The table below lists the band gaps of 10 crystals of space group P-4m2, as calculated with SCAN in GPAW. Relaxation of the crystal structures was carried out in advance with r2SCAN. The column of mean atomic mass is obtained from the formula of each crystal rather than from the calculations.

| crystal | mean atomic mass (u) | band gap (eV) |
|---|---|---|
| Ge3C | 57 | 0.0 |
| Ge3Pb | 106 | 0.0 |
| TaSiGe2 | 89 | 0.0 |
| Si2GeSn | 62 | 0.4 |
| Zn3CdO4 | 47 | 0.6 |
| Si3Ge | 39 | 0.6 |
| Zn3CdSe4 | 78 | 1.4 |
| MgZn3O4 | 36 | 1.6 |
| Zn3CdS4 | 55 | 2.1 |
| ZnBeS2 | 35 | 3.5 |

In general, the band gap decreases as the mean atomic mass increases, although the correspondence is not strict. One departure concerns Zn3CdSe4 and Ge3C. With a mean atomic mass of 78 u, Zn3CdSe4 exceeds Ge3C (57 u), while its band gap, at 1.4 eV, is larger than that of Ge3C, at 0.0 eV.